For 10 crystals of space group P4mm, the minimum direct gaps were calculated with B3LYP in VASP and are given in the table. The crystal structures had been relaxed beforehand with a different method, PBE+D3(BJ). The mean atomic mass is given by the composition and needs no calculation.

```
crystal,minimum direct gap (eV),mean atomic mass (u)
In2IBrO2,1.629,78
As2IBrO2,2.369,65
Sb2IBrO2,2.829,80
MgSnO3,3.206,38
Bi2IBrO2,3.271,109
TiHgBi2O6,3.703,76
MgHfO3,4.404,50
MgGeO3,4.409,29
MgZrO3,4.656,33
MgTiO3,5.218,24
```

Among these crystals, the minimum direct gap is largest for MgTiO3 (5.218 eV) and smallest for In2IBrO2 (1.629 eV). A larger minimum direct gap mostly goes with a lower mean atomic mass in this table. The tendency does not hold for Bi2IBrO2 and As2IBrO2. Although Bi2IBrO2 has a larger minimum direct gap, 3.271 eV against 2.369 eV, its mean atomic mass of 109 u is higher than the 65 u of As2IBrO2. A similar exception appears for TiHgBi2O6 relative to MgSnO3. Its minimum direct gap is larger (3.703 eV against 3.206 eV), while its mean atomic mass is higher (76 u against 38 u). For the 4 crystals that contain bromine, the mean minimum direct gap is 2.525 eV, against 4.266 eV for the rest. The minimum direct gap drops steadily along MgTiO3 5.218 eV, MgZrO3 4.656 eV, MgHfO3 4.404 eV, where one element moves down its group.